## Table of Young's modulus, Debye temperature and longitudinal speed of sound for crystals that contain tin

Using MACE 0.3.16 with MACE-MPA-0, we computed the Young's modulus, Debye temperature and longitudinal speed of sound of 7 crystals that contain tin. The results are listed in the table.

| crystal | Young's modulus (GPa) | elastic Debye temperature (K) | longitudinal speed of sound (km/s) |
|---|---|---|---|
| CoRu2Sn (Heusler) | 198 | 358.76 | 5.26 |
| Zn2Cd2GeSnO8 (Pmm2) | 127 | 394.02 | 5.59 |
| Si6GeSnC4 (P1) | 148 | 516.79 | 7.14 |
| Hf3Sn3O2 (P-62m) | 125 | 273.82 | 4.26 |
| Ni4SiSn3 (Pm) | 90 | 270.81 | 4.19 |
| MgCo6Sn6 (P6/mmm) | 123 | 306.47 | 4.59 |
| Ag5Sn (R32) | 52 | 177.01 | 3.06 |

CoRu2Sn had the highest Young's modulus of all the crystals, 198 GPa, whereas the Young's modulus of Ag5Sn was the lowest, 52 GPa. Crystals with a higher longitudinal speed of sound tended to have a higher Young's modulus as well. The trend was broken by Zn2Cd2GeSnO8 and CoRu2Sn: although the longitudinal speed of sound of Zn2Cd2GeSnO8 (5.59 km/s) was higher than that of CoRu2Sn (5.26 km/s), its Young's modulus (127 GPa) was lower than that of CoRu2Sn (198 GPa).